Calculated net spin moment per atom, mean nearest-neighbour distance and density of crystals that contain cobalt

For 12 crystals that contain cobalt we calculated the net spin moment per atom, mean nearest-neighbour distance and density with PW91, using VASP. The results are collected in the table below. It should be borne in mind that the mean atomic mass is determined by the formula and not by the calculations.

```
crystal,structure,net moment per atom (μB),mean nearest-neighbour distance (Å),density (g/cm³),mean atomic mass (u)
Co4N,Pm-3m,1.24,2.0152,8.042,50
CoPt,CsCl type,1.14,2.6119,15.375,127
CoPd,CsCl type,1.11,2.5993,10.155,83
CoPd,WC type,1.10,2.6355,10.238,83
CoRh,R-3m,1.08,2.6079,10.500,81
Co2AgRh,P3m1,0.97,2.5234,10.055,82
MgCo4Ge,P-6m2,0.55,2.4023,7.607,55
CaCoO2,P4/mmm,0.42,2.0429,4.680,33
HfCo,CsCl type,0.34,2.7314,12.566,119
TaCo6SiGe,P-6,0.33,2.4080,9.801,71
TiAlCo2,P4/mmm,0.17,2.5234,6.468,48
Co2Ir,I4/mmm,0.00,2.5229,14.044,103
```

Values of the net spin moment per atom range from 0.00 μB for Co2Ir to 1.24 μB for Co4N. The net spin moment per atom gives no useful indication of the density for the crystals listed here.